## A table of boron-doped crystals with their maximum gap near the Fermi level, distance to the site's neighbours, change in volume per atom and substitution energy

In the table, 8 boron-doped crystals appear with their maximum gap near the Fermi level, distance to the site's neighbours, change in volume per atom and substitution energy. Each value was calculated with r2SCAN in GPAW 26.7.0.

| crystal | crystal structure | defect | max. gap near the Fermi level (eV) | mean distance to neighbours (Å) | change in volume (%) | substitution energy (eV) |
|---|---|---|---|---|---|---|
| SiGe5 | P3m1 | B-doped, cell of 36 atoms | 0.26 | 2.1510 | -2.32 | 0.958 |
| Ge2SiN4 | R3m | B-doped, cell of 28 atoms | 2.59 | 1.7312 | -1.90 | 3.979 |
| SiGe2 | Pm | B-doped, cell of 24 atoms | 0.57 | 2.1170 | -3.55 | 0.847 |
| Si5Ge6Sn | Pm | B-doped, cell of 24 atoms | 0.28 | 2.1648 | -3.46 | 1.044 |
| HfSiC2 | R3m | B-doped, cell of 28 atoms | 1.23 | 1.8359 | -1.97 | 3.666 |
| SiC | wurtzite | B-doped, cell of 36 atoms | 2.31 | 1.9403 | 1.31 | 2.510 |
| C | diamond | B-doped, cell of 32 atoms | 4.16 | 1.5876 | 1.00 | 1.138 |
| GaAs | zinc blende | B-doped, cell of 32 atoms | 1.04 | 2.1572 | -2.95 | 1.583 |

Of all entries, B-doped C had the largest maximum gap near the Fermi level (4.16 eV) and B-doped SiGe5 the smallest maximum gap near the Fermi level (0.26 eV). As a rule, though not without exceptions, the crystals with the larger maximum gap near the Fermi level were those with the smaller distance to the site's neighbours. Comparing B-doped Si5Ge6Sn with B-doped SiGe5 gave a counterexample. The maximum gap near the Fermi level of B-doped Si5Ge6Sn, 0.28 eV, was larger than that of B-doped SiGe5, 0.26 eV, whereas its distance to the site's neighbours, 2.1648 Å, was larger than the 2.1510 Å found for B-doped SiGe5. All defects were taken as neutral. Their energies referred to atoms exchanged with the pure elements.